## Minimum direct gaps of crystals that contain lead

This table covers minimum direct gaps for 7 crystals that contain lead. The numbers come from calculations. They were run in VASP with mBJ. Before these calculations, the structures were relaxed. The method for that step was PBE. The mean atomic mass is not a calculated result. It follows from the formula.

```
crystal      structure  minimum direct gap (eV)  mean atomic mass (u)
Ca3PbF8           Cmmm                      6.6                  40.0
SrZr2PbO6         Pmm2                      4.4                  57.3
PbZrO3            P4mm                      3.8                  69.3
Sn2PbS3          P-3m1                      0.4                  90.1
Ti2SnPb3O9          Pm                      2.8                  65.3
PbSbAsO6          P312                      3.6                  55.5
Zn2Pb2TeSe3       Fmm2                      1.4                 113.7
```

There is an inverse trend here. Where the mean atomic mass is higher, the minimum direct gap is mostly smaller. An exception is SrZr2PbO6 compared with PbSbAsO6. Its mean atomic mass is higher: 57.3 u versus 55.5 u. Its minimum direct gap is larger: 4.4 eV versus 3.6 eV. Ca3PbF8 has the largest minimum direct gap in the table, at 6.6 eV. Sn2PbS3 has the smallest, at 0.4 eV.

Not all of these crystals may be possible to make. Calculations of this kind cannot tell. Some are known only on paper.